**The formation energy, volume per atom and density of crystals that contain arsenic**

Calculations with PBE in VASP 6.6.1 give the formation energy, volume per atom and density of the 9 crystals that contain arsenic listed below. The column of mean atomic masses is derived from the formulas rather than computed.

```
crystal       structure  formation energy (eV/atom)  mean atomic mass (u)  volume per atom (Å³)  density (g/cm³)
Hg4As2S          P4/mmm                       0.196                 140.6                 25.66            9.100
TaNbAsP              Cm                      −0.795                  94.9                 16.79            9.389
GaIn2As3         C222_1                      −0.267                  87.4                 27.56            5.264
HfTi3As3C           R3m                      −0.750                  69.9                 16.10            7.203
AlGa2BAs4            Pm                      −0.167                  59.6                 21.02            4.709
AlGa2InAs2N2       P3m1                      −0.004                  57.4                 18.40            5.178
Al2Ga2As2PN          Pm                      −0.315                  48.5                 19.60            4.112
ScAl2Ga4AsN8      I-4m2                      −0.558                  35.3                 12.34            4.750
Al4Ga4AsN7           Pm                      −0.647                  35.0                 12.47            4.659
```

GaIn2As3 has the largest volume per atom in the table, 27.56 Å³, and ScAl2Ga4AsN8 has the smallest, at 12.34 Å³. The formation energy and the volume per atom tend to rise together: a higher formation energy usually comes with a larger volume per atom. Compare ScAl2Ga4AsN8 with TaNbAsP: a higher formation energy for ScAl2Ga4AsN8 (−0.558 eV/atom against −0.795 eV/atom) comes with a smaller volume per atom (12.34 Å³ against 16.79 Å³).